Calculated substitution energy and maximum gap near the Fermi level of point defects in crystals that contain titanium

I calculated the substitution energy and maximum gap near the Fermi level of 7 point defects in crystals that contain titanium with PBEsol, using VASP 6.6.1, and collect the results in the table below.

| crystal | crystal structure | defect | substitution energy (eV) | max. gap near the Fermi level (eV) |
|---|---|---|---|---|
| Hf2TiVO8 | Pm | Cl-doped, cell of 24 atoms | 2.629 | 2.614 |
| HfTi2VO8 | P2 | Sb-doped, cell of 48 atoms | 6.517 | 1.840 |
| SrTiO3 | P4/mmm | Bi-doped, −0.75% biaxial strain in the (001) plane, cell of 40 atoms | 9.342 | 1.699 |
| BaTiO3 | P4mm | Ge-doped, cell of 30 atoms | 9.186 | 1.397 |
| RbKTiCl6 | F-43m | V-doped, cell of 36 atoms | 2.389 | 1.190 |
| TiSiC2 | R3m | Al-doped, −1% biaxial strain in the (0001) plane, cell of 64 atoms | 1.533 | 1.135 |
| Ti4Pt4SiGe3 | Amm2 | Sc-doped, cell of 24 atoms | 0.005 | 0.766 |

The calculated maximum gap near the Fermi level is smallest for Sc-doped Ti4Pt4SiGe3, with 0.766 eV, and largest for Cl-doped Hf2TiVO8, with 2.614 eV. I observe a general tendency for the substitution energy to be higher in crystals whose maximum gap near the Fermi level is larger, with some exceptions.

I find a departure from this tendency in Cl-doped Hf2TiVO8 and Bi-doped SrTiO3. The maximum gap near the Fermi level is 2.614 eV for Cl-doped Hf2TiVO8 and 1.699 eV for Bi-doped SrTiO3, so it is larger for Cl-doped Hf2TiVO8, yet the substitution energy of Cl-doped Hf2TiVO8, 2.629 eV, is lower than the 9.342 eV of Bi-doped SrTiO3. I find a mean maximum gap near the Fermi level of 1.887 eV for the 4 crystals that contain oxygen, and of 1.030 eV for the rest. All defects are neutral, and their energies refer to atoms exchanged with the pure elements.